# The effective hole mass, volume per atom and shear modulus of crystals of four elements compared

The effective hole mass, volume per atom and shear modulus of 16 crystals of four elements were calculated with LDA in GPAW, and the results are collected in the following table.

```
crystal      structure  hole mass (mₑ)  volume per atom (Å³)  shear modulus (GPa)
Li2AlGaTe4         I-4           0.368                 28.36                   13
BaSrLi2P2         Imm2           0.237                 22.60                   36
LiGa2CuTe4         I-4           0.226                 26.82                   20
Sr2ZrPbO6       P4/mmm           0.811                 14.02                   81
AlIn2As2P           Cm           0.119                 24.56                   34
Zn2SiGeP4          I-4           0.253                 18.73                   56
Na2LiY3S6         C2/m           0.640                 20.51                   35
Li2GaInTe4         I-4           0.351                 29.66                   12
WMoPb2O8           I-4           1.271                 14.01                   28
AlIn2AsP2        I-4m2           0.161                 23.76                   35
Na4MgZn3As4      I-42m           0.148                 19.65                   25
ZnCdSeS           P3m1           0.260                 22.48                   23
ScAlGaN3          P3m1           0.690                  9.44                  166
Ba3SrLi4P4        C2/m           0.219                 23.37                   34
Ba2NbAlO6        Fm-3m           1.149                 12.22                  113
WMoSe2S2         P-6m2           0.758                 18.14                   45
```

If we order the crystals by shear modulus, the volume per atom mostly decreases along the list, so a higher shear modulus tends to come with a smaller volume per atom. A case that runs against it is BaSrLi2P2, whose shear modulus of 36 GPa exceeds the 28 GPa of WMoPb2O8, while its volume per atom of 22.60 Å³ is larger than the value for WMoPb2O8, 14.01 Å³. Averaging the shear modulus over the 3 crystals that contain tellurium gives 15 GPa, compared with 55 GPa for the rest.